Crystals of space group Pm-3m: transverse speed of sound and formation energy

This table gathers calculated transverse speed of sound and formation energy for 17 crystals of space group Pm-3m. The calculations were done in GPAW with PBE. We list the mean atomic mass for reference. It is worked out from the formula, not from the calculations.

```
crystal   transverse speed of sound (km/s)  mean atomic mass (u)  formation energy (eV/atom)
Ba4Se3S                              2.179                   102                      -2.063
Na4Br3F                              2.071                    44                      -1.803
ScAl3N4                              6.789                    23                      -1.211
Sc3PbSe4                             2.369                    82                      -1.173
Na3SI                                2.152                    46                      -1.171
Mg3ZnSe4                             2.934                    57                      -1.024
Ti3TlN                               2.167                    72                      -0.759
Ta4C3N                               3.793                    97                      -0.710
Lu3TiH8                              2.766                    48                      -0.593
Pb4SeS3                              1.955                   125                      -0.534
CeB6                                 4.941                    29                      -0.517
SrB6                                 5.688                    22                      -0.448
GePb3Se4                             1.980                   126                      -0.420
YB6                                  4.724                    22                      -0.404
Mg8Si3Ge                             4.464                    29                      -0.189
Sc3GaSi                              3.533                    47                      -0.183
Sc3GaGe                              3.165                    55                      -0.175
```

- As a rule of thumb for this table, the mean atomic mass is lower in crystals whose transverse speed of sound is higher.
- The tendency does not hold everywhere. Compare Ta4C3N and Na4Br3F: the transverse speed of sound is 3.793 km/s for Ta4C3N and 2.071 km/s for Na4Br3F, while the mean atomic mass is 97 u for Ta4C3N and 44 u for Na4Br3F, so the mean atomic mass of Ta4C3N is higher.
- A similar exception appears for Mg3ZnSe4 and Na3SI. Here the transverse speed of sound of Mg3ZnSe4 is higher, 2.934 km/s against 2.152 km/s for Na3SI, but the mean atomic mass of Mg3ZnSe4 is higher: 57 u compared with 46 u.
- Among the crystals that contain boron, 3 in all, the mean transverse speed of sound is 5.118 km/s, while the remaining crystals average 3.023 km/s.
- The highest transverse speed of sound belongs to ScAl3N4 (6.789 km/s). The lowest transverse speed of sound belongs to Pb4SeS3 (1.955 km/s).